# Data set: films with (110) faces that contain boron and their mean nearest-neighbour distance, surface energy and band gap

The table lists 6 films with (110) faces that contain boron together with their mean nearest-neighbour distance, surface energy and band gap. All values were calculated with r2SCAN in GPAW 26.7.0.

| crystal | crystal structure | film | mean nearest-neighbour distance (Å) | surface energy (J/m²) | band gap (eV) |
|---|---|---|---|---|---|
| BAs(110) | zinc blende | 11.8 Å | 2.0446 | 1.60 | 0.432 |
| BP(110) | zinc blende | 20.8 Å | 1.9488 | 2.09 | 0.603 |
| BSb(110) | zinc blende | 7.4 Å | 2.2248 | 1.31 | 0.377 |
| SrB6(110) | Pm-3m | 5.9 Å | 1.8536 | 2.95 | 0.000 |
| BN(110) | zinc blende | 5.1 Å | 1.4800 | 2.87 | 3.174 |
| BSi2As(110) | I-42d | 3.6 Å | 1.9933 | 1.25 | 0.395 |

Of all the crystals, BSb(110) has the largest mean nearest-neighbour distance, with 2.2248 Å. At the other end stands BN(110), with 1.4800 Å. Compare any two crystals in the table. In most cases, the one with the higher surface energy has the smaller mean nearest-neighbour distance. An example against the trend is BAs(110) compared with BSi2As(110). With 1.60 J/m² against 1.25 J/m², BAs(110) has the higher surface energy. Its mean nearest-neighbour distance, however, is larger: 2.0446 Å against 1.9933 Å.